### Point defects in crystals that contain hafnium, calculated distance to the site's neighbours and change in volume per atom

For 13 point defects in crystals that contain hafnium, the distance to the site's neighbours and change in volume per atom were calculated with PET-OMAD-S in UPET and are given in the table.

```
crystal	crystal structure	defect	mean distance to neighbours (Å)	change in volume (%)
Ca3Hf3Sn2C2	P-4m2	16.7% Ta	2.2362	-1.5
HfW2	cubic Laves	V-doped, cell of 24 atoms	3.1338	-1.2
Hf3MoN4	Pmn2_1	16.7% Nb	2.2138	-1.2
ZrHf3	Pmm2	12.5% Nb	3.0952	-0.7
ZrHf5CN5	Cm	O-doped, cell of 48 atoms	2.3358	-0.3
ZrHf3C2N2	Pmm2	12.5% O	2.3609	0.2
Hf3TiC2N2	R3m	8.33% Zr	2.2768	0.2
Hf2Ti3N5	C2/m	25% Zr	2.2205	0.3
ZrHf3N4	I4/mmm	6.25% C	2.2379	0.5
Hf3CN2	P-3m1	5.56% B	2.2813	0.7
HfTiSi2	Cm	12.5% Ge	2.6504	0.9
Zr3HfTiN5	R3m	Pb-doped, cell of 40 atoms	2.4288	2.4
ZrHf5N6	C2/m	8.33% Se	2.5180	5.7
```

Distance to the site's neighbours ranges from 2.2138 Å for Hf3MoN4 with 16.7% Nb to 3.1338 Å for V-doped HfW2. Sorting by distance to the site's neighbours gives no recognisable order in change in volume per atom. The mean distance to the site's neighbours is 2.3193 Å among the 9 crystals that contain nitrogen and 2.7789 Å among the rest.